# Calculated mean nearest-neighbour distance and formation energy for a set of crystals that contain tantalum

The mean nearest-neighbour distance and formation energy shown below for 11 crystals that contain tantalum were calculated with r2SCAN, with every run done in the unnamed code.

| crystal | structure | mean nearest-neighbour distance (Å) | formation energy (eV/atom) |
|---|---|---|---|
| Ta2Br | C2/m | 2.6806 | 0.118 |
| TaGaO4 | P2/c | 1.9262 | -2.687 |
| Ta8Ni3Pt | I4/m | 2.5448 | -0.303 |
| Ta2Nb3P5 | C2/m | 2.4862 | -0.640 |
| Ta8Pd | I4/mmm | 2.8328 | -0.091 |
| Ta8Co | I4/mmm | 2.7752 | 0.009 |
| TaSbS2 | P-6m2 | 2.5440 | -0.854 |
| Ta2Nb3MoC6 | P3m1 | 2.2186 | -0.580 |
| HfTaNb4N6 | Amm2 | 2.1975 | -1.378 |
| TaNb3C4 | R-3m | 2.2330 | -0.709 |
| TaNb2N3 | P-62m | 2.2186 | -1.339 |

In this set, a larger mean nearest-neighbour distance generally comes with a higher formation energy, although the relation is not strict. The trend has exceptions. TaSbS2 has a larger mean nearest-neighbour distance than Ta2Nb3MoC6 (2.5440 Å against 2.2186 Å), yet its formation energy, -0.854 eV/atom, is lower than that of Ta2Nb3MoC6, -0.580 eV/atom. Ta2Br has the highest formation energy in the set, at 0.118 eV/atom, while the lowest formation energy belongs to TaGaO4, at -2.687 eV/atom.